# Films that contain boron: computed ionisation energy, electron affinity and band gap

The table lists 7 films that contain boron. For each, it gives the ionisation energy, electron affinity and band gap. The values were calculated with PBE+D3(BJ) in CP2K. Before these calculations, the structures were relaxed with PBEsol.

| crystal | crystal structure | film | ionisation energy (eV) | electron affinity (eV) | band gap (eV) |
|---|---|---|---|---|---|
| AlBPN(010) | Cm | 6.1 Å | 4.9 | 3.69 | 1.26 |
| BAs(110) | zinc blende | 21.9 Å | 5.0 | 4.70 | 0.29 |
| AlInB2Sb4(010) | Cm | 4.0 Å | 5.0 | 4.05 | 0.99 |
| AlBN2(11-20) | P3m1 | 8.6 Å | 5.1 | 2.43 | 2.68 |
| GaCu2BS4(100) | I-4 | 12.7 Å | 5.4 | 4.24 | 1.19 |
| AlGaB2N4(010) | Cm | 4.2 Å | 5.5 | 3.93 | 1.53 |
| BP(110) | zinc blende | 6.4 Å | 5.8 | 5.15 | 0.67 |

The band gap ranged from 0.29 eV for BAs(110) to 2.68 eV for AlBN2(11-20). Band gap and electron affinity tended to move in opposite directions. A larger band gap usually came with a smaller electron affinity. Compare GaCu2BS4(100) with AlInB2Sb4(010). The band gap of GaCu2BS4(100) was 1.19 eV, that of AlInB2Sb4(010) was 0.99 eV. The electron affinity came to 4.24 eV and 4.05 eV. So the electron affinity of GaCu2BS4(100) was larger, against the tendency. The 3 crystals that contain nitrogen had a mean band gap of 1.82 eV. The others averaged 0.79 eV.